The following table gives 6 crystals of space group R3m that contain hydrogen together with their band gap, shear modulus and bulk modulus, as obtained from PBEsol calculations run in Quantum ESPRESSO.

```
crystal  band gap (eV)  shear modulus (GPa)  bulk modulus (GPa)
BaAsH              0.5                 17.7                  33
BaPH               0.6                 19.4                  36
SrAsH              0.4                 22.0                  37
SrPH               0.6                 25.0                  41
LiHO               4.7                 24.8                  51
Ba2HF3             4.0                 24.4                  53
```

Ba2HF3 stands out with the highest bulk modulus in the table (53 GPa), while the lowest bulk modulus belongs to BaAsH (33 GPa). A higher bulk modulus and a higher shear modulus tend to go together in these crystals, even if not every crystal fits the pattern. Look at Ba2HF3 and SrPH to see that the rule is not strict: Ba2HF3 has a higher bulk modulus (53 GPa against 41 GPa), but a lower shear modulus (24.4 GPa against 25.0 GPa).